# Crystals that contain zinc: minimum direct gaps

Calculations with LDA (VWN) in FLEUR MaX-R8.1 gave the minimum direct gaps of 10 crystals that contain zinc, which are collected in the table. The structures used were those relaxed previously with PBEsol, a separate method. The mean atomic mass in the table is not a result of the calculations. It follows directly from the chemical formula.

```
crystal     structure  mean atomic mass (u)  minimum direct gap (eV)
Mg3ZnF8          Cmmm                    24                     5.65
MgZn2BeS4         R3m                    37                     2.56
ScZnGaO4          R3m                    35                     2.39
MgZn2Se3        I-4m2                    65                     1.44
MgZn2Te3        I-4m2                    90                     1.32
Zn2SeS            R3m                    60                     1.31
ZnSnBr6           R-3                    83                     0.75
ZnCd5Se6           R3                    92                     0.45
Zn2CdTeSe2       P3m1                    88                     0.37
ZnHgS2           P3m1                    83                     0.28
```

Among these crystals the minimum direct gap is largest for Mg3ZnF8 (5.65 eV) and smallest for ZnHgS2 (0.28 eV). A larger minimum direct gap mostly goes together with a lower mean atomic mass in this table.

An exception is found in MgZn2Te3 and ZnHgS2: the minimum direct gap of MgZn2Te3 is larger (1.32 eV against 0.28 eV), but its mean atomic mass of 90 u is higher than the 83 u of ZnHgS2. The mean minimum direct gap is 2.74 eV among the 4 crystals that contain magnesium and 0.93 eV among the remainder. These results say nothing about whether every crystal listed can be synthesised. Several exist only on paper.